# Calculated band gap and effective electron mass of crystals of three elements

Using GPAW at the PW91 level, we obtain the band gap and effective electron mass for 10 crystals of three elements. The table below summarizes them. The geometries rest on PBEsol, with which we relax each crystal before the calculations reported here.

| crystal | structure | band gap (eV) | electron mass (mₑ) |
|---|---|---|---|
| Y5GaN6 | P-6m2 | 1.0 | 0.4 |
| Hf2SnO6 | P-3m1 | 2.7 | 0.6 |
| Sr3PbF8 | C2/m | 5.1 | 0.8 |
| MgSn3O4 | Pm | 1.0 | 0.9 |
| AlCuO2 | P6_3/mmc | 2.0 | 0.7 |
| CsZnCl3 | R-3m | 3.1 | 0.5 |
| Al2HgS4 | I-4 | 2.2 | 0.3 |
| AlGa2N3 | Imm2 | 2.6 | 0.2 |
| CsMgCl3 | R-3m | 5.1 | 0.4 |
| ScGaO3 | R3c | 4.0 | 0.5 |

The effective electron mass spans a range from 0.2 mₑ for AlGa2N3 to 0.9 mₑ for MgSn3O4. Knowing the band gap of a crystal in this table tells little about its effective electron mass. If we separate the 4 crystals that contain oxygen from the rest, their mean effective electron mass is 0.7 mₑ, against 0.4 mₑ for the remainder.